Calculations with PET-OMat-S in UPET provided the surface energy and mean nearest-neighbour distance of 13 films that contain scandium, which are presented in the following table.

| crystal | crystal structure | film | surface energy (J/m²) | mean nearest-neighbour distance (Å) |
|---|---|---|---|---|
| ScGaN2(11-20) | P3m1 | 6.7 Å | 1.31 | 1.94 |
| ScSb(001) | rock salt | 17.7 Å | 0.51 | 2.92 |
| Sc4AlInN6(010) | C2/m | 14.1 Å | 2.43 | 2.12 |
| ScCuTe2(11-20) | P3m1 | 8.5 Å | 0.36 | 2.63 |
| ScInS3(10-10) | P6_3/mmc | 10.8 Å | 0.40 | 2.52 |
| Sc2InNi2(100) | P4/mbm | 3.5 Å | 1.37 | 2.49 |
| GdScSi2(110) | Amm2 | 8.4 Å | 1.03 | 2.62 |
| ScPd7As2(100) | I4/mmm | 8.0 Å | 1.16 | 2.55 |
| YScN2(110) | P4/mmm | 9.5 Å | 0.92 | 2.25 |
| ScBC(11-20) | P6_3/mmc | 8.7 Å | 1.93 | 1.90 |
| ScGe(001) | Cmcm | 11.2 Å | 1.16 | 2.68 |
| Y2Sc2InN5(100) | C2/m | 4.8 Å | 2.48 | 2.11 |
| Cs2KScCl6(110) | Fm-3m | 7.8 Å | 0.15 | 2.76 |

For most pairs of crystals in the table, the one with the higher surface energy has the smaller mean nearest-neighbour distance. One departure from the trend concerns ScGe(001) and ScInS3(10-10). With 1.16 J/m² against 0.40 J/m², ScGe(001) has the higher surface energy, but its mean nearest-neighbour distance (2.68 Å) is larger than that of ScInS3(10-10) (2.52 Å).